# Computed distance to the site's neighbours and density of states near the Fermi level across point defects in crystals that contain boron

Below are the distance to the site's neighbours and density of states near the Fermi level for 14 point defects in crystals that contain boron, calculated with PBE as implemented in VASP.

```
crystal,crystal structure,defect,mean distance to neighbours (Å),DOS within 0.4 eV of the Fermi level (states/eV per atom)
MoB2,P6_3/mmc,3.12% C,1.6918,0.315
Be2B,antifluorite,"Ni-doped, cell of 48 atoms",1.9622,0.240
TaB2,P6/mmm,"25% P, +0.75% biaxial strain in the (0001) plane",1.9788,0.334
Fe3CoB4,Pm,12.5% P,1.9867,0.770
InB3Sb2P2,Pm,12.5% Se,2.0163,0.254
InBP2,R3m,"Ge-doped, cell of 28 atoms",2.0437,0.202
LiB2C4,Cmmm,"Cl-doped, cell of 28 atoms",2.1145,0.067
Pt2B,P6_3/mmc,25% Ir,2.1779,0.502
FeB4,Pnnm,"Mo-doped, cell of 40 atoms",2.2264,0.340
ZrHf2BC2,P3m1,"Ti-doped, cell of 24 atoms",2.3119,0.256
LaRu3B2,P6/mmm,"Cl-doped, cell of 36 atoms",2.3556,0.682
MgB2,P6/mmm,"Fe-doped, cell of 24 atoms",2.3963,0.267
Mg3FeB8,Cmmm,"Zn-doped, cell of 24 atoms",2.4429,0.323
ScRh3B,Pm-3m,25% Ti,2.8555,0.472
```

Looking at the density of states near the Fermi level, the extremes are Fe3CoB4 with 12.5% P at 0.770 states/eV per atom and Cl-doped LiB2C4 at 0.067 states/eV per atom. The distance to the site's neighbours does not follow the density of states near the Fermi level in any clear way in this set.